Effective electron mass and mean nearest-neighbour distance of crystals of space group Cm

This table summarises the effective electron mass and mean nearest-neighbour distance of 14 crystals of space group Cm. The values are not measured but were calculated with r2SCAN+rVV10 in VASP. The mean atomic mass given in the table is not a result of the calculations but follows directly from the formula.

| crystal | electron mass (mₑ) | mean nearest-neighbour distance (Å) | mean atomic mass (u) |
|---|---|---|---|
| Y3Sc2Ga3N8 | 0.7 | 2.047 | 42.4 |
| GaInS2 | 0.3 | 2.396 | 62.2 |
| As4Te3S3 | 0.2 | 2.505 | 77.9 |
| AlB2N3 | 1.0 | 1.515 | 15.1 |
| HgPbSe2 | 0.5 | 2.682 | 141.4 |
| Ge4Se3S | 0.3 | 2.491 | 69.9 |
| MgZn2CdSeS3 | 0.2 | 2.394 | 55.3 |
| GeSn3O4 | 0.4 | 2.050 | 61.6 |
| Sn3PbO4 | 0.3 | 2.146 | 78.4 |
| Al3PSeS2 | 0.4 | 2.298 | 36.4 |
| WMoSe2S2 | 0.6 | 2.446 | 83.6 |
| BaSn3O4 | 0.7 | 2.154 | 69.7 |
| Mo4Te4Se3S | 0.6 | 2.565 | 96.9 |
| YSc4GaN6 | 0.3 | 2.194 | 35.2 |

- Within this set, the largest mean nearest-neighbour distance belongs to HgPbSe2 (2.682 Å), while the smallest mean nearest-neighbour distance is found for AlB2N3 (1.515 Å).
- A larger mean nearest-neighbour distance is, for the most part, accompanied by a higher mean atomic mass.
- GaInS2 departs from this trend. Its mean nearest-neighbour distance is larger than that of Sn3PbO4 (2.396 Å against 2.146 Å), yet its mean atomic mass is lower (62.2 u against 78.4 u).
- A similar exception is presented by MgZn2CdSeS3 and BaSn3O4. Of the two, MgZn2CdSeS3 has the larger mean nearest-neighbour distance (2.394 Å and 2.154 Å, respectively), while its mean atomic mass of 55.3 u is nonetheless lower than the value of 69.7 u obtained for BaSn3O4.